### Computed Young's modulus, Poisson's ratio and lattice parameter a of crystals of the CsCl type

The table lists 10 crystals of the CsCl type. For each, the Young's modulus, Poisson's ratio and lattice parameter a come from AM05 calculations run in SIESTA.

```
crystal  Young's modulus (GPa)  Poisson's ratio  a (Å)
FeCo                    278.19           0.2963   2.80
LiAu                     59.17           0.3642   3.06
LiAg                     53.81           0.3324   3.12
HfCu                    100.75           0.3905   3.19
HfAu                     44.72           0.4552   3.35
YAu                     107.96           0.3271   3.53
SrHg                     55.16           0.2984   3.87
CsCl                     24.12           0.2651   4.13
CsBr                     21.58           0.2498   4.31
CsI                      18.10           0.2403   4.59
```

On the whole, the lattice parameter a is smaller where the Young's modulus is higher. Compare YAu with LiAg: Young's modulus 107.96 GPa against 53.81 GPa, lattice parameter a 3.53 Å against 3.12 Å. The Young's modulus of YAu is higher, and still its lattice parameter a is larger. Of the crystals in the table, FeCo has the highest Young's modulus, 278.19 GPa, and CsI the lowest Young's modulus, 18.10 GPa. Down one group, with the rest of the formula fixed, the Young's modulus falls at each step: CsCl 24.12 GPa, CsBr 21.58 GPa, CsI 18.10 GPa.